I ran PBEsol calculations in Quantum ESPRESSO 7.5 for 6 crystals that contain indium, and the table gives the resulting basal-plane lattice thermal conductivity at 300 K, basal-plane phonon-limited hole mobility at 300 K, linear thermal expansion coefficient at 300 K and basal-plane phonon-limited electron mobility at 300 K. For the mobility, the bands were fitted to HSE06 in VASP, and the electron–phonon couplings come from a GGA in Quantum ESPRESSO.

```
crystal          basal-plane lattice thermal conductivity at 300 K (W/(m K))  basal-plane phonon-limited hole mobility at 300 K (cm²/(V s))  linear thermal expansion at 300 K (×10⁻⁶/K)  basal-plane phonon-limited electron mobility at 300 K (cm²/(V s))
AlIn2N3 (P-3m1)                                                         7.40                                                          52.30                                        10.49                                                            1270.74
InAlN2 (R3m)                                                           88.70                                                          66.93                                         3.86                                                            1113.14
Al2InN3 (P3m1)                                                         98.53                                                          39.11                                         3.43                                                             718.27
AlInP2 (P-4m2)                                                         38.72                                                         184.75                                         3.68                                                             245.72
YScInN3 (P3m1)                                                          9.45                                                          98.83                                         9.28                                                             180.07
AlInP2 (P3m1)                                                          42.08                                                         182.15                                         3.37                                                             158.58
```

The smallest linear thermal expansion coefficient at 300 K belonged to AlInP2 (P3m1) (3.37 ×10⁻⁶/K) and the largest linear thermal expansion coefficient at 300 K to AlIn2N3 (10.49 ×10⁻⁶/K). Crystals with a higher basal-plane lattice thermal conductivity at 300 K mostly had a smaller linear thermal expansion coefficient at 300 K. InAlN2 and AlInP2 (P-4m2) did not fit this. The basal-plane lattice thermal conductivity at 300 K of InAlN2 was higher (88.70 W/(m K) against 38.72 W/(m K)), but its linear thermal expansion coefficient at 300 K was larger, 3.86 ×10⁻⁶/K against 3.68 ×10⁻⁶/K.